Crystals of space group P4mm, calculated mean nearest-neighbour distance and density

We ran r2SCAN calculations in VASP for 10 crystals of space group P4mm. The table shows the resulting mean nearest-neighbour distance and density. Note on the mass column: these values come from the formulas, not from the calculations.

<table>
<tr><th>crystal</th><th>mean nearest-neighbour distance (Å)</th><th>density (g/cm³)</th><th>mean atomic mass (u)</th></tr>
<tr><td>NaSr2SiI</td><td>3.0496</td><td>2.70</td><td>71</td></tr>
<tr><td>W2Mo2Si7Ge</td><td>2.5898</td><td>8.43</td><td>69</td></tr>
<tr><td>NaSr2SiBr</td><td>2.9948</td><td>2.34</td><td>61</td></tr>
<tr><td>WMoS6</td><td>2.2089</td><td>3.26</td><td>59</td></tr>
<tr><td>Al2CuRh</td><td>2.4992</td><td>6.75</td><td>55</td></tr>
<tr><td>ZrHfTi2N4</td><td>2.1200</td><td>8.10</td><td>53</td></tr>
<tr><td>NaSr2SiCl</td><td>2.9885</td><td>2.00</td><td>52</td></tr>
<tr><td>AgNbO3</td><td>2.0686</td><td>6.59</td><td>50</td></tr>
<tr><td>Na2Mg2SbP</td><td>2.8054</td><td>2.83</td><td>41</td></tr>
<tr><td>Ti5Al10Mo</td><td>2.7430</td><td>4.02</td><td>38</td></tr>
</table>

The mean nearest-neighbour distance and the density tend to move in opposite directions. Compare W2Mo2Si7Ge (mean nearest-neighbour distance 2.5898 Å, density 8.43 g/cm³) with AgNbO3 (mean nearest-neighbour distance 2.0686 Å, density 6.59 g/cm³). Here the crystal with the larger mean nearest-neighbour distance has the higher density. NaSr2SiI and NaSr2SiCl are another exception. NaSr2SiI has the larger mean nearest-neighbour distance, with 3.0496 Å against 2.9885 Å. Yet its density is higher, with 2.70 g/cm³ against 2.00 g/cm³. Along NaSr2SiCl 2.9885 Å, NaSr2SiBr 2.9948 Å, NaSr2SiI 3.0496 Å, every step down the group gives a higher value of mean nearest-neighbour distance.